### Results for crystals that contain boron (minimum optical phonon frequency, maximum zone-centre phonon frequency without LO shift and mean nearest-neighbour distance)

Here are 14 crystals that contain boron. For each I give the minimum optical phonon frequency, maximum zone-centre phonon frequency without LO shift and mean nearest-neighbour distance as I calculated them at the PET-OMat-S level with UPET 0.3.1.

\begin{tabular}{lrrrr}
\hline
crystal & structure & min. optical phonon at Γ (cm⁻¹) & max. phonon at Γ, no LO shift (cm⁻¹) & mean nearest-neighbour distance (Å) \\
\hline
Y2GaBN4 & Pm & -414 & 1193.82 & 1.82 \\
AlIn2BN4 & Pm & -408 & 984.39 & 1.79 \\
Sc5B2N7 & R3m & -307 & 1088.41 & 1.88 \\
In5BSbAs4P & Pm & -249 & 556.52 & 2.48 \\
Fe2CoPtB2 & Pma2 & -125 & 524.15 & 2.16 \\
In3BAs2P2 & Pm & -90 & 550.63 & 2.34 \\
Co3PdB2 & Fmm2 & -60 & 492.90 & 2.16 \\
Al3Pt3BC & Amm2 & 14 & 593.96 & 2.16 \\
AlBSbN & Pmm2 & 51 & 888.23 & 1.91 \\
CrFeBP & Pmn2\_1 & 156 & 521.63 & 2.13 \\
NbAlB4 & Pmmm & 175 & 944.13 & 1.97 \\
VWB2 & Amm2 & 219 & 696.41 & 2.06 \\
VBC & P-6m2 & 232 & 1029.39 & 1.86 \\
B2PN & Pmc2\_1 & 248 & 924.05 & 1.70 \\
\hline
\end{tabular}

In5BSbAs4P comes out on top in mean nearest-neighbour distance at 2.48 Å, while B2PN sits at the bottom with 1.70 Å. As far as I can see, mean nearest-neighbour distance tends to drop as maximum zone-centre phonon frequency without LO shift rises in this set. Sc5B2N7 and B2PN don't fit the trend. Although Sc5B2N7 has the higher maximum zone-centre phonon frequency without LO shift (1088.41 cm⁻¹ versus 924.05 cm⁻¹), its mean nearest-neighbour distance is larger: 1.88 Å against 1.70 Å. In the phonon table, I've written imaginary frequencies as negative numbers. Any negative entry therefore means the structure is not stable in this form.